### Mean nearest-neighbour distance and density of crystals of four elements: calculated values

For 6 crystals of four elements, the mean nearest-neighbour distance and density given here were obtained from calculations with SevenNet-0, performed in SevenNet 0.13.0. Unlike the other quantities, the mean atomic mass is determined by the formula alone and was not calculated.

```json
[
  {"crystal": "BaCuRuAs2 (I-4m2)", "mean atomic mass (u)": 90.36, "mean nearest-neighbour distance (Å)": 2.649, "density (g/cm³)": 6.939},
  {"crystal": "VCr2As2I2 (C2/m)", "mean atomic mass (u)": 79.80, "mean nearest-neighbour distance (Å)": 2.503, "density (g/cm³)": 5.720},
  {"crystal": "TiTaCN (R3m)", "mean atomic mass (u)": 63.71, "mean nearest-neighbour distance (Å)": 2.166, "density (g/cm³)": 10.053},
  {"crystal": "AlGaIn2S6 (R3)", "mean atomic mass (u)": 51.87, "mean nearest-neighbour distance (Å)": 2.454, "density (g/cm³)": 4.224},
  {"crystal": "YMgScO4 (Aem2)", "mean atomic mass (u)": 31.74, "mean nearest-neighbour distance (Å)": 2.025, "density (g/cm³)": 4.266},
  {"crystal": "Si2GeSnO8 (P2/m)", "mean atomic mass (u)": 31.29, "mean nearest-neighbour distance (Å)": 1.840, "density (g/cm³)": 5.403}
]
```

The largest mean nearest-neighbour distance in the table belongs to BaCuRuAs2, with 2.649 Å. The smallest mean nearest-neighbour distance is that of Si2GeSnO8, with 1.840 Å. As a rule, though with some deviations, the crystals whose mean atomic mass is higher are also those whose mean nearest-neighbour distance is larger. TiTaCN and AlGaIn2S6 do not follow the tendency. The mean atomic mass is 63.71 u for TiTaCN and 51.87 u for AlGaIn2S6, so higher for TiTaCN, while the mean nearest-neighbour distance of TiTaCN (2.166 Å) is smaller than that of AlGaIn2S6 (2.454 Å).